## Films with (001) faces and their ionisation energy, minimum direct gap and electron affinity

The table lists the ionisation energy, minimum direct gap and electron affinity of 7 films with (001) faces. All values were calculated with r2SCAN+D3(BJ) in VASP 6.6.1. Structure relaxation was done separately, with r2SCAN.

<table>
<tr><th>crystal</th><th>crystal structure</th><th>film</th><th>ionisation energy (eV)</th><th>minimum direct gap (eV)</th><th>electron affinity (eV)</th></tr>
<tr><td>CdO(001)</td><td>rock salt</td><td>4.7 Å</td><td>5.00</td><td>1.8</td><td>4.598</td></tr>
<tr><td>Sb2O3(001)</td><td>Pccn</td><td>10.8 Å</td><td>5.37</td><td>2.3</td><td>3.294</td></tr>
<tr><td>SiGeO4(001)</td><td>P-42_1m</td><td>16.7 Å</td><td>6.63</td><td>1.6</td><td>4.980</td></tr>
<tr><td>PbF2(001)</td><td>P4_12_12</td><td>10.0 Å</td><td>6.65</td><td>4.5</td><td>2.215</td></tr>
<tr><td>CaSO4(001)</td><td>Cmcm</td><td>14.0 Å</td><td>7.47</td><td>7.0</td><td>1.090</td></tr>
<tr><td>MgF2(001)</td><td>rutile</td><td>7.5 Å</td><td>8.16</td><td>6.9</td><td>1.267</td></tr>
<tr><td>GeO2(001)</td><td>P4_12_12</td><td>5.4 Å</td><td>8.37</td><td>2.8</td><td>5.613</td></tr>
</table>

The minimum direct gap and the electron affinity tend to move in opposite directions. There may be exceptions. Compare GeO2(001) with CdO(001). GeO2(001) has a minimum direct gap of 2.8 eV, CdO(001) one of 1.8 eV. Still, GeO2(001) has a larger electron affinity, with 5.613 eV against 4.598 eV. CaSO4(001) has the largest minimum direct gap, with 7.0 eV. SiGeO4(001) has the smallest, with 1.6 eV.